Calculated volume per atom and density of crystals of space group P6_3mc that contain sulfur

For 6 crystals of space group P6_3mc that contain sulfur, the table gives volume per atom and density as calculated with PET-OMAD-S+D3(BJ) in UPET 0.3.1.

```
crystal	volume per atom (Å³)	density (g/cm³)
WSeS	17.61	9.271
MoSeS	17.41	6.582
ZnHgS2	21.43	6.395
Zn2In2S5	20.91	4.594
Al2SeS	21.93	3.123
MgS	21.88	2.139
```

As a rule, where the volume per atom is larger, the density is lower. WSeS and MoSeS run against this: WSeS has the larger volume per atom (17.61 Å³ against 17.41 Å³), yet its density is higher (9.271 g/cm³ against 6.582 g/cm³).

The higher density of WSeS compared with MoSeS comes from its mean atomic mass, 98.29 u against 68.99 u. This more than offsets its larger volume per atom. The largest volume per atom in the table belongs to Al2SeS, 21.93 Å³, the smallest to MoSeS, 17.41 Å³.